Crystals of three elements and their calculated Poisson's ratio and mean nearest-neighbour distance

The table below lists the Poisson's ratio and mean nearest-neighbour distance of 15 crystals of three elements, all calculated with r2SCAN in the unnamed code.

<table>
<tr><th>crystal</th><th>structure</th><th>Poisson's ratio</th><th>mean nearest-neighbour distance (Å)</th></tr>
<tr><td>VSnO4</td><td>Cmmm</td><td>0.29</td><td>1.943</td></tr>
<tr><td>Ga3InN4</td><td>P3m1</td><td>0.28</td><td>1.963</td></tr>
<tr><td>LaAlO3</td><td>cubic perovskite</td><td>0.22</td><td>2.050</td></tr>
<tr><td>TaV2N3</td><td>R32</td><td>0.21</td><td>2.100</td></tr>
<tr><td>TiNbC2</td><td>I4_1/amd</td><td>0.20</td><td>2.185</td></tr>
<tr><td>Hf2SiC</td><td>P4/mmm</td><td>0.23</td><td>2.499</td></tr>
<tr><td>TaPbS2</td><td>P6_3/mmc</td><td>0.33</td><td>2.593</td></tr>
<tr><td>ZnGeSb2</td><td>I-42d</td><td>0.25</td><td>2.637</td></tr>
<tr><td>BaSrO2</td><td>P-3m1</td><td>0.30</td><td>2.646</td></tr>
<tr><td>SrPdGe3</td><td>I4mm</td><td>0.32</td><td>2.677</td></tr>
<tr><td>HfZn3Ga3</td><td>R-3m</td><td>0.25</td><td>2.751</td></tr>
<tr><td>TaWMo2</td><td>Heusler</td><td>0.31</td><td>2.759</td></tr>
<tr><td>NaBiSe2</td><td>R-3m</td><td>0.24</td><td>2.977</td></tr>
<tr><td>Y2InCu</td><td>P4/mmm</td><td>0.28</td><td>3.153</td></tr>
<tr><td>RbGeI3</td><td>cubic perovskite</td><td>0.25</td><td>3.191</td></tr>
</table>

The highest Poisson's ratio in the table belongs to TaPbS2, at 0.33, while TiNbC2 has the lowest, at 0.20. The Poisson's ratio does not follow the mean nearest-neighbour distance in any evident way here.